The table below lists the density and volume per atom of 18 crystals of space group R3m that contain sulfur, all calculated with rev-vdW-DF2 in VASP.

```
crystal	density (g/cm³)	volume per atom (Å³)
In2GeTe3S	6.1	27.790
ZnIn2S4	4.3	23.123
InGeBiS4	5.4	23.154
Ge2Sb2Te4S	5.9	29.057
Zn2In2S5	4.3	22.217
CdSnTeS	6.2	26.171
GeSb2Te3S	6.0	28.860
VS2	3.9	16.538
TiPbS3	5.3	22.070
Ge2As2Te4S	5.8	26.718
In8Se7S	5.3	29.706
TiWS4	5.5	18.254
GaInS2	4.3	23.991
GaGeBiS4	5.2	21.842
Bi4Te3S3	7.3	30.062
SnPbCS	6.3	24.299
GeSnBi2S5	5.7	24.982
Ge2Bi2Te4S	6.8	30.124
```

If you plot the volume per atom against the density, most points follow a rising trend, so a higher density usually means a larger volume per atom. You can see an exception in SnPbCS and In8Se7S: SnPbCS has the higher density of the two, 6.3 g/cm³ compared with 5.3 g/cm³, and still its volume per atom (24.299 Å³) is smaller than that of In8Se7S (29.706 Å³). The density of a crystal follows directly from two numbers: the mean atomic mass and the volume per atom. Their quotient, taken in u per Å³ and multiplied by 1.6605, is the density in g/cm³. Of all the crystals here, Ge2Bi2Te4S has the largest volume per atom (30.124 Å³), while VS2 has the smallest (16.538 Å³).